The following table holds calculated surface energy and minimum direct gap for 8 films that contain bromine. GPAW was used with PBEsol for all of them.

| crystal | crystal structure | film | surface energy (J/m²) | minimum direct gap (eV) |
|---|---|---|---|---|
| Hg2PBr(11-20) | R3m | 6.4 Å | 0.12 | 1.7 |
| MgSn2Br6(10-10) | P-31m | 12.3 Å | 0.17 | 2.1 |
| KAgBr2(10-10) | P-3m1 | 11.0 Å | 0.13 | 2.2 |
| YTlBr4(010) | Cmmm | 10.5 Å | 0.03 | 3.0 |
| CsPbBr3(010) | Pnma | 6.8 Å | 0.19 | 3.4 |
| Cs3I2Br(110) | P4/mmm | 9.4 Å | 0.13 | 3.5 |
| CsSrBr3(001) | Pnma | 8.1 Å | 0.21 | 4.2 |
| BaBr2(001) | Pnma | 19.7 Å | 0.24 | 4.3 |

No crystal in the table has a surface energy above that of BaBr2(001), which is 0.24 J/m². No crystal has one below that of YTlBr4(010), which is 0.03 J/m². As a rule, a larger minimum direct gap goes with a higher surface energy in this table. An exception is YTlBr4(010). Its minimum direct gap of 3.0 eV is larger than the 2.1 eV of MgSn2Br6(10-10). Its surface energy of 0.03 J/m² is lower than the 0.17 J/m² of MgSn2Br6(10-10).